Crystals that contain phosphorus and their calculated Poisson's ratio and density

Listed in this table are 6 crystals that contain phosphorus, together with their Poisson's ratio and density. All values were calculated with PBEsol using VASP.

```
crystal	structure	Poisson's ratio	density (g/cm³)
SiGeP2O	Cc	0.133	3.2
Li4Zn4AsP3	P-43m	0.194	4.0
CaMg2P2	P-3m1	0.209	2.4
InB2P3	I-4m2	0.250	4.1
Ga2In3P5	Imm2	0.274	4.6
ZnCuP	half-Heusler	0.351	6.1
```

The values of density lie between 2.4 g/cm³, found for CaMg2P2, and 6.1 g/cm³, found for ZnCuP. Crystals with a higher density tend, on the whole, to have a higher Poisson's ratio as well. Compare SiGeP2O and CaMg2P2: the density is higher for SiGeP2O (3.2 g/cm³ against 2.4 g/cm³), whereas the Poisson's ratio of SiGeP2O is lower (0.133 against 0.209). This does not follow the tendency.